On the maximum gap near the Fermi level, distance to the site's neighbours and change in volume per atom of point defects in crystals that contain oxygen

The following table holds calculated maximum gap near the Fermi level, distance to the site's neighbours and change in volume per atom for 21 point defects in crystals that contain oxygen. The calculations used r2SCAN and were run in VASP.

```
crystal,crystal structure,defect,max. gap near the Fermi level (eV),mean distance to neighbours (Å),change in volume (%)
Sr2ZrTiO6,I4/m,25% La,3.51,2.82,0.4
SiGe2SnO8,C2/m,6.25% Cl,2.13,2.38,11.3
Sc2Si2O7,C2/m,"Pb-doped, cell of 33 atoms",3.34,2.38,2.5
LiO,P6_3/mmc,"K-doped, cell of 32 atoms",2.52,2.30,11.5
HfO2,P2_1/c,12.5% N,2.64,2.25,2.1
YAlO3,R32,"Zr-doped, cell of 40 atoms",3.61,2.18,-0.8
Ba2ScNbO6,Fm-3m,"Hf-doped, cell of 40 atoms",3.18,2.07,1.1
SrTa2O6,P4/mmm,"Hf-doped, cell of 36 atoms",2.72,2.06,1.2
MgZnO2,P-6m2,6.25% N,0.95,2.06,0.2
BaSrTi2O6,Pmm2,"Hf-doped, cell of 40 atoms",2.57,2.06,1.8
MgTiO3,R-3,25% Nb,3.79,2.03,2.1
NbInO4,P2/c,"W-doped, cell of 24 atoms",3.16,1.98,-0.1
In2O3,R-3c,25% Ge,1.17,1.97,-3.9
Li3AsO4,Pmn2_1,"N-doped, cell of 32 atoms",2.49,1.97,0.8
RbKAl2Ge2O8,P3,12.5% H,2.26,1.96,6.0
K2NbBiO6,Fm-3m,"Mo-doped, cell of 40 atoms",0.57,1.96,1.2
WO3,P6/mmm,16.7% Nb,1.00,1.96,1.6
Na2Zn2O3,P4_32_12,"N-doped, cell of 28 atoms",1.20,1.91,0.6
SiO2,I-42d,"F-doped, cell of 24 atoms",4.82,1.88,4.3
BeTeO4,I-4,"B-doped, cell of 30 atoms",3.14,1.48,-2.7
InBO3,R-3c,16.7% N,1.58,1.46,2.5
```

The change in volume per atom ranges from −3.9 % for In2O3 with 25% Ge to 11.5 % for K-doped LiO. No tendency connects the change in volume per atom with the distance to the site's neighbours among these crystals. Averaged over the 3 crystals that contain silicon, the change in volume per atom is 6.0 %. Over the remaining crystals it is 1.4 %.